## Films that contain aluminium: mean nearest-neighbour distance and surface energy

This table holds calculated mean nearest-neighbour distance and surface energy for 11 films that contain aluminium. The method was PET-OMAD-S, and the program UPET 0.3.1.

```
crystal           crystal structure    film  mean nearest-neighbour distance (Å)  surface energy (J/m²)
AlCu(110)                    P4/mmm  11.8 Å                               2.5644                  1.264
AlP(0001)                      R-3m  13.2 Å                               2.3537                  1.198
AlAu2(001)                   I4/mmm   8.8 Å                               2.7012                  1.407
Al3As2N(100)                  I-4m2   7.5 Å                               2.1563                  0.675
Al3Ir(11-20)               P6_3/mmc  10.7 Å                               2.4871                  1.346
AlRu(110)                 CsCl type  16.8 Å                               2.5641                  2.348
CaAl2Si2(11-20)               P-3m1   4.1 Å                               2.5612                  0.968
InAlN2(11-20)                   R3m   6.6 Å                               1.9016                  1.530
Al2Cd(100)                   I4/mmm  10.6 Å                               2.8193                  0.820
Al2Ga2InAs5(100)              I-4m2   8.1 Å                               2.4629                  0.651
Al2Au(111)             antifluorite  10.4 Å                               2.5715                  1.066
```

Among these crystals the mean nearest-neighbour distance is largest for Al2Cd(100) (2.8193 Å) and smallest for InAlN2(11-20) (1.9016 Å). In this table the surface energy and the mean nearest-neighbour distance show no clear relation.